Below are mean nearest-neighbour distance, formation energy and band gap for 8 crystals that contain tin. The values come from AM05 calculations run in SIESTA. The mean atomic mass is not a calculated result. It follows from the formula.

```
crystal	mean nearest-neighbour distance (Å)	formation energy (eV/atom)	mean atomic mass (u)	band gap (eV)
Mg2GeSnO6 (R3)	1.9771	-2.04	33.6	2.2
CaSnO3 (I4/mcm)	2.1431	-2.26	41.4	1.9
MgSnS3 (Cm)	2.5269	-0.64	47.8	0.7
Ca3SnO (Pm-3m)	2.5955	-1.72	51.0	0.0
BaSr2Sn3O9 (P4/mmm)	2.2204	-2.28	54.2	0.6
RbTlSnF6 (P3m1)	2.2313	-2.47	58.1	4.5
CdCu2SnSe4 (I-42m)	2.4653	-0.26	84.3	0.0
Ge5SnPb4 (I-4)	2.7216	0.21	131.1	0.0
```

As a rule, where the band gap is larger, the mean nearest-neighbour distance is smaller. The tendency does not always hold. For RbTlSnF6, the band gap is larger than for CaSnO3 (4.5 eV against 1.9 eV), and still its mean nearest-neighbour distance is larger (2.2313 Å against 2.1431 Å). 2.7216 Å for Ge5SnPb4 is the largest mean nearest-neighbour distance listed. The smallest is 1.9771 Å, for Mg2GeSnO6.